Calculated shear modulus and mean nearest-neighbour distance of crystals of space group P4mm

Here are 17 crystals of space group P4mm with their shear modulus and mean nearest-neighbour distance, all calculated with PBE in VASP.

| crystal | shear modulus (GPa) | mean nearest-neighbour distance (Å) |
|---|---|---|
| TaNi2Si | 40 | 2.46 |
| K2Na2PBr | 7 | 3.03 |
| NbCr2MoN2 | 149 | 2.05 |
| CsTlBrCl | 5 | 3.22 |
| Ba2ZrTiO6 | 85 | 2.20 |
| TaNbP2O10 | 60 | 1.61 |
| Ti2SnPbO6 | 36 | 1.98 |
| FeNiPtMo | 108 | 2.60 |
| Rb2Na2PBr | 7 | 3.11 |
| Cs2Na2PBr | 6 | 3.21 |
| CsRbICl | 4 | 3.45 |
| RbTaO3 | 65 | 2.11 |
| Hf2Sn2PI | 32 | 2.88 |
| Hf3TiC2N2 | 187 | 2.20 |
| Al3NiRhIr | 79 | 2.56 |
| AlAgPtIr | 55 | 2.68 |
| Hf2Si2PI | 45 | 2.68 |

- The shear modulus ranges from 4 GPa for CsRbICl up to 187 GPa for Hf3TiC2N2.
- Crystals with a higher shear modulus mostly have a smaller mean nearest-neighbour distance, though not without exception.
- Against this tendency, FeNiPtMo has a higher shear modulus than Ti2SnPbO6 (108 GPa against 36 GPa) and yet a larger mean nearest-neighbour distance (2.60 Å against 1.98 Å).
- Averaged over the crystals that contain bromine, 4 in all, the shear modulus is 6 GPa. For the rest it is 73 GPa.